Listed here are 8 crystals that contain silicon together with their density, formation energy and mean nearest-neighbour distance. The calculations used PET-OMAD-S as implemented in UPET 0.3.1. The mean atomic mass is not a calculated result. It follows from the formula.

| crystal | structure | density (g/cm³) | mean atomic mass (u) | formation energy (eV/atom) | mean nearest-neighbour distance (Å) |
|---|---|---|---|---|---|
| Si4GeSnC6 | Cm | 4.5 | 31.31 | 0.09 | 1.908 |
| Si2GeC | Pmm2 | 3.8 | 35.20 | 0.33 | 2.081 |
| Si4Ge3C | Pm | 3.9 | 42.78 | 0.24 | 2.190 |
| HgSi4 | Fmmm | 5.6 | 62.59 | 0.27 | 2.446 |
| SiGe5Sn2 | Pm | 5.2 | 78.58 | 0.06 | 2.489 |
| TaSi2 | P6_422 | 9.2 | 79.04 | −0.58 | 2.565 |
| ZrHfSi2 | P2_1/m | 8.0 | 81.47 | −0.96 | 2.578 |
| Nb3Si | Cu3Au type | 7.8 | 76.70 | −0.27 | 2.849 |

The highest formation energy in the table belongs to Si2GeC, at 0.33 eV/atom, and the lowest to ZrHfSi2, at −0.96 eV/atom. Crystals with a higher formation energy mostly have a lower density. The trend does not hold for HgSi4 and Si4GeSnC6. Although the formation energy of HgSi4 is higher (0.27 eV/atom versus 0.09 eV/atom), its density is higher (5.6 g/cm³ versus 4.5 g/cm³). Split by whether they contain germanium, the crystals differ in mean formation energy: 0.18 eV/atom for those 4, −0.39 eV/atom for the others.